Defect formation energy, outward shift of the neighbours and maximum shift of a host atom of point defects in crystals that contain palladium

This data set contains 8 point defects in crystals that contain palladium. For each, VASP with r2SCAN provides the calculated defect formation energy, outward shift of the neighbours and maximum shift of a host atom.

\begin{tabular}{lrrrrr}
\hline
crystal & crystal structure & defect & defect formation energy (eV) & mean outward shift of neighbours (Å) & max. shift of a host atom (Å) \\
\hline
LuPd3 & Cu3Au type & Pd-on-Lu antisite, cell of 32 atoms & 0.337 & -0.049 & 0.05 \\
Al3Pd2 & P-3m1 & Pd vacancy, cell of 29 atoms & 0.809 & -0.030 & 0.08 \\
Y2Pd2Pb & P4/mbm & Pb vacancy, cell of 29 atoms & 2.301 & -0.011 & 0.11 \\
PdTe & NiAs type & Pd vacancy, cell of 31 atoms & -0.280 & -0.011 & 0.11 \\
ZrPd3 & Cu3Au type & Pd-on-Zr antisite, cell of 32 atoms & -1.304 & 0.008 & 0.01 \\
YAlPd & P-62m & Al vacancy, cell of 26 atoms & 1.880 & 0.025 & 0.28 \\
PdO & P4\_2/mmc & Pd vacancy, cell of 31 atoms & 0.043 & 0.033 & 0.07 \\
K2PdCl4 & P4/mmm & Pd vacancy, cell of 27 atoms & 3.981 & 0.145 & 0.17 \\
\hline
\end{tabular}

Crystals with a higher defect formation energy mostly have a larger maximum shift of a host atom as well. Compare the Pd-on-Lu antisite in LuPd3 with the Pd vacancy in PdTe: the Pd-on-Lu antisite in LuPd3 has a higher defect formation energy (0.337 eV against -0.280 eV), and still its maximum shift of a host atom is smaller (0.05 Å against 0.11 Å). The Pd-on-Zr antisite in ZrPd3 shows the lowest defect formation energy (-1.304 eV), while the Pd vacancy in K2PdCl4 shows the highest (3.981 eV).